## Table of net spin moment per atom and formation energy for crystals that contain silicon

Each row is one of 9 crystals that contain silicon. The columns give the net spin moment per atom and formation energy. These were calculated in VASP with PBE.

| crystal | structure | net moment per atom (μB) | formation energy (eV/atom) |
|---|---|---|---|
| ScNi2Si3 | I4/mmm | 0.000 | -0.666 |
| Hf2Mn4Si3Ge | Pma2 | 0.397 | -0.546 |
| Zr3Ni2Si3 | Cmcm | 0.000 | -0.928 |
| Ga2In3Co10Si | Pm | 0.558 | 0.032 |
| Ti6Co16Si7 | Fm-3m | 0.000 | -0.619 |
| Sc2CrFe3Si4 | Pma2 | 0.194 | -0.638 |
| ZrHfMnSi4 | Cmcm | 0.271 | -0.595 |
| Ba2CrSi2O8 | P4bm | 0.154 | -2.720 |
| Mn2CrSi6 | C222 | 0.222 | -0.292 |

Crystals with a higher formation energy mostly have a larger net spin moment per atom. Compare ScNi2Si3 and Ba2CrSi2O8. ScNi2Si3 has a higher formation energy, -0.666 eV/atom against -2.720 eV/atom. Yet its net spin moment per atom is smaller, 0.000 μB against 0.154 μB.